This table lists the volume per atom, band gap and formation energy of 8 crystals of space group P-4m2 that contain oxygen, which I calculated with LDA in GPAW.

```
crystal	volume per atom (Å³)	band gap (eV)	formation energy (eV/atom)
CaZnO2	13.7	1.746	-2.35
LaNbO4	12.0	1.355	-3.20
ZnCuO2	11.0	0.000	-1.13
YNbO4	10.9	1.688	-3.40
LuNbO4	10.7	1.355	-3.36
ZrGeO4	10.2	1.164	-2.71
ScNbO4	10.0	1.866	-3.40
HfTiO4	10.0	2.385	-3.54
```

Replacing one element by the next one down its group raises the volume per atom each time: ScNbO4 10.0 Å³, YNbO4 10.9 Å³, LaNbO4 12.0 Å³. Crystals with a larger volume per atom mostly have a higher formation energy as well. This does not hold for YNbO4 and ZrGeO4: YNbO4 has the larger volume per atom of the two, 10.9 Å³ against 10.2 Å³, and still the lower formation energy, -3.40 eV/atom against -2.71 eV/atom. ZnCuO2 and YNbO4 show how far apart the formation energy can be at nearly equal volume per atom: 11.0 Å³ and 10.9 Å³ for the volume per atom, -1.13 eV/atom and -3.40 eV/atom for the formation energy.